### Films with (001) faces that contain selenium: surface energy and mean nearest-neighbour distance

Here are the surface energy and mean nearest-neighbour distance for 7 films with (001) faces that contain selenium. All values were calculated with PBE, using CP2K 2026.2.

```
crystal       crystal structure    film  surface energy (J/m²)  mean nearest-neighbour distance (Å)
PbSe(001)             rock salt  12.2 Å                   0.17                                2.887
CdSe(001)             rock salt  11.5 Å                   0.22                                2.795
PdSe2(001)                 Pa-3   9.4 Å                   0.24                                2.491
ScSe(001)             rock salt  10.9 Å                   0.32                                2.710
HfSnSe4(001)             I4_1/a   3.4 Å                   0.34                                2.618
Pb3Se2S(001)               Immm   6.5 Å                   0.51                                2.978
TiSe(001)                  Pnma   9.3 Å                   1.04                                2.548
```

Of all the crystals here, Pb3Se2S(001) has the largest mean nearest-neighbour distance (2.978 Å), while PdSe2(001) has the smallest (2.491 Å). I don't see a clear connection between the mean nearest-neighbour distance and the surface energy in these results.